### Crystals of three elements: formation energy and mean nearest-neighbour distance

Calculated formation energy and mean nearest-neighbour distance of 16 crystals of three elements are given below. Method: PBE+D3(BJ). Program: Quantum ESPRESSO. Mean atomic mass: from the formula, not from the calculations.

| crystal | formation energy (eV/atom) | mean atomic mass (u) | mean nearest-neighbour distance (Å) |
|---|---|---|---|
| AlB3N4 (Imm2) | -0.844 | 14.43 | 1.499 |
| CuSiO3 (Pmma) | -1.808 | 27.93 | 1.698 |
| Si2CO2 (I-4m2) | -1.577 | 20.04 | 1.716 |
| AgSe2N (Imm2) | 0.555 | 69.95 | 1.903 |
| CdSiN2 (P-6m2) | 0.977 | 42.13 | 1.951 |
| AgSbO2 (P4mm) | -0.641 | 65.41 | 2.182 |
| NaHg3O2 (Pmma) | -0.304 | 109.46 | 2.202 |
| Zn2PCl (P3m1) | -0.446 | 49.30 | 2.340 |
| As2Se2O (P4/nmm) | -0.277 | 64.76 | 2.354 |
| Zn3SeS2 (C222) | -0.650 | 56.54 | 2.385 |
| Ga8Se7S (P3m1) | -0.575 | 71.42 | 2.450 |
| NaGaBr4 (Cmcm) | -1.288 | 68.72 | 2.461 |
| Cu2ICl (P4mm) | -0.300 | 72.36 | 2.466 |
| In2AsP (Cm) | -0.174 | 83.88 | 2.578 |
| LiSbSe2 (P4/nmm) | -0.621 | 71.66 | 2.678 |
| LiAlTe2 (R-3m) | -0.614 | 72.28 | 2.823 |

As a tendency, mean nearest-neighbour distance is larger in crystals whose mean atomic mass is higher. Against the tendency: mean atomic mass 109.46 u for NaHg3O2 and 68.72 u for NaGaBr4, mean nearest-neighbour distance 2.202 Å and 2.461 Å. The mean nearest-neighbour distance of NaHg3O2 is thus smaller despite its higher mean atomic mass.

The largest mean nearest-neighbour distance belongs to LiAlTe2, at 2.823 Å. The smallest belongs to AlB3N4, at 1.499 Å. For AgSe2N and NaGaBr4, mean atomic mass is almost the same (69.95 u, 68.72 u), while mean nearest-neighbour distance is clearly not (1.903 Å, 2.461 Å).